We calculate the density and volume per atom of 11 crystals that contain cobalt with CHGNet 0.3.0, using the chgnet package, and collect the values in the table below. The mean atomic mass in the table follows from the formula and is not a calculated result.

```
crystal,structure,density (g/cm³),mean atomic mass (u),volume per atom (Å³)
MnFe6Co,Pmm2,8.934,56.12,10.4
MnFeCo3Ni3,P4mm,8.813,57.96,10.9
MnCoP,Pnma,7.147,48.28,11.2
Mn2CoGe,F-43m,8.459,60.36,11.8
VCoSi,Pnma,6.348,45.99,12.0
Zn5CoO6,P3m1,5.385,40.15,12.4
CoNiSi4,R-3m,4.894,38.33,13.0
CoMo,CsCl type,9.599,77.44,13.4
Zr2CoP,P2_1/m,6.784,68.09,16.7
Y2Al8Co,P4/mmm,3.771,41.15,18.1
Na5CoSO2,P4/mmm,2.308,26.44,19.0
```

A larger volume per atom tends to go with a lower density in this table. The tendency does not hold between CoMo and MnCoP: the volume per atom is 13.4 Å³ for CoMo and 11.2 Å³ for MnCoP, but the density is 9.599 g/cm³ for CoMo and 7.147 g/cm³ for MnCoP, so CoMo has the higher density. The higher density of CoMo comes from the mass of its atoms. They average 77.44 u, compared with 48.28 u in MnCoP, which outweighs the larger volume per atom of CoMo. Another exception involves Zr2CoP and Zn5CoO6. The volume per atom of Zr2CoP is larger than that of Zn5CoO6, at 16.7 Å³ versus 12.4 Å³, but its density of 6.784 g/cm³ is higher than the 5.385 g/cm³ of Zn5CoO6. Density equals the mean atomic mass over the volume per atom. For Zr2CoP the mean atomic mass is 68.09 u, for Zn5CoO6 it is 40.15 u, and this gap is large enough that Zr2CoP ends up denser despite its larger volume per atom.